For 12 films that contain carbon, the work function and density of states near the Fermi level were calculated with LDA. The calculations were run in CP2K, and the results are collected in the table below. Each crystal structure had first been relaxed using r2SCAN.

| crystal | crystal structure | film | work function (eV) | DOS within 0.2 eV of the Fermi level (states/eV per atom) |
|---|---|---|---|---|
| Sc3CoC4(100) | Immm | 6.8 Å | 3.67 | 0.76 |
| ZrVC2(11-20) | R-3m | 9.3 Å | 3.74 | 0.49 |
| YNi2B2C(100) | I4/mmm | 7.0 Å | 4.32 | 0.51 |
| YC2(100) | I4/mmm | 7.2 Å | 3.68 | 0.36 |
| TiMoC(100) | I-4m2 | 8.5 Å | 4.32 | 0.79 |
| Mo2SiC(100) | Pmn2_1 | 8.9 Å | 4.80 | 0.76 |
| Si3Ge4C(11-20) | R3m | 9.4 Å | 4.65 | 0.24 |
| ScGa3C3(11-20) | P-6m2 | 3.4 Å | 4.01 | 0.47 |
| ZrTiC2(11-20) | R-3m | 8.0 Å | 4.00 | 0.44 |
| TiCrC2(11-20) | R-3m | 8.8 Å | 4.51 | 0.48 |
| Ti2GaC(10-10) | P6_3/mmc | 10.5 Å | 3.77 | 0.66 |
| Sc2CO(10-10) | R-3m | 3.7 Å | 3.36 | 0.56 |

The work function ranges from 3.36 eV for Sc2CO(10-10) to 4.80 eV for Mo2SiC(100). The density of states near the Fermi level and the work function appear to vary independently of each other within this set. Among the 3 entries that contain scandium, the mean work function is 3.68 eV. Among the other entries, it is 4.20 eV.